For 9 crystals of space group P4mm that contain iridium, the elastic constant C11 and lattice parameter a were calculated with SevenNet-0, using SevenNet, and the results are collected in the table. Mean atomic masses were worked out from the formulas and do not depend on the method of calculation.

```
crystal,mean atomic mass (u),C11 (GPa),a (Å)
TaAlCoIr,115,320.94,2.923
NiIrSiGe,88,167.66,3.310
Ti2Al3IrRu4,77,287.84,3.035
Al5Ni3CuIr,57,177.91,2.880
TiAlCoIr,82,251.25,3.019
ZrHfIr6B,159,419.29,4.121
Al4NiRhIr2,82,213.04,3.046
NiAgIr2,138,320.85,2.712
NbAlCoIr,93,315.15,2.937
```

The highest elastic constant C11 in this set belongs to ZrHfIr6B (419.29 GPa) and the lowest to NiIrSiGe (167.66 GPa). Crystals with a higher mean atomic mass tend to have a higher elastic constant C11 as well. The tendency does not hold for NiIrSiGe compared with Ti2Al3IrRu4. With 88 u its mean atomic mass is higher than the 77 u of Ti2Al3IrRu4, while its elastic constant C11 of 167.66 GPa is lower than 287.84 GPa.